### Screening of films with (010) faces by band gap, mean nearest-neighbour distance and density of states near the Fermi level

This table brings together the band gap, mean nearest-neighbour distance and density of states near the Fermi level of 10 films with (010) faces. The numbers come from calculations with r2SCAN in VASP.

| crystal | crystal structure | film | band gap (eV) | mean nearest-neighbour distance (Å) | DOS within 0.2 eV of the Fermi level (states/eV per atom) |
|---|---|---|---|---|---|
| ZrNi(010) | Cmcm | 19.7 Å | 0.00 | 2.6314 | 0.7 |
| HfTi3N2(010) | Amm2 | 13.9 Å | 0.00 | 2.0820 | 0.6 |
| TiIrSi2(010) | Pmc2_1 | 4.6 Å | 0.00 | 2.4224 | 0.6 |
| ScTi2N3(010) | Immm | 4.3 Å | 0.00 | 2.0768 | 0.5 |
| TaNbAsP(010) | Imm2 | 10.2 Å | 0.00 | 2.5227 | 0.5 |
| Zr2HfN3(010) | Immm | 4.5 Å | 0.00 | 2.2165 | 0.4 |
| Al2GaInTe3Se(010) | Immm | 5.8 Å | 0.00 | 2.7902 | 0.4 |
| IrWO4(010) | Cmmm | 10.0 Å | 0.00 | 1.9624 | 0.4 |
| ZrGa2(010) | Cmmm | 6.4 Å | 0.00 | 2.8098 | 0.3 |
| NiSi(010) | Pmmn | 16.4 Å | 0.00 | 2.3125 | 0.3 |

The mean nearest-neighbour distance spans from 1.9624 Å for IrWO4(010) up to 2.8098 Å for ZrGa2(010). There is no clear link between the density of states near the Fermi level and the mean nearest-neighbour distance in these results.